Listed here are 9 crystals of the Cu3Au type together with their Fermi velocity and lattice parameter a, which were computed with r2SCAN using VASP.

\begin{tabular}{lrr}
\hline
crystal & mean Fermi velocity (×10⁵ m/s) & a (Å) \\
\hline
In3Cu & 12.7 & 4.4276 \\
MgAu3 & 11.2 & 4.1074 \\
AgSn3 & 9.0 & 4.6265 \\
Li3Au & 7.4 & 3.9491 \\
TaZn3 & 6.2 & 3.8903 \\
NbZn3 & 5.7 & 3.9105 \\
VZn3 & 3.8 & 3.7873 \\
Ta3Cu & 3.7 & 4.0502 \\
HfCo3 & 2.6 & 3.6970 \\
\hline
\end{tabular}

- Among the entries, In3Cu has the highest Fermi velocity at 12.7 ×10⁵ m/s, while HfCo3 has the lowest, at 2.6 ×10⁵ m/s.
- In general, a higher Fermi velocity goes along with a larger lattice parameter a in this set.
- This is not without exceptions. TaZn3, whose Fermi velocity of 6.2 ×10⁵ m/s is higher than that of Ta3Cu (3.7 ×10⁵ m/s), has a lattice parameter a of 3.8903 Å, which is smaller than the 4.0502 Å of Ta3Cu.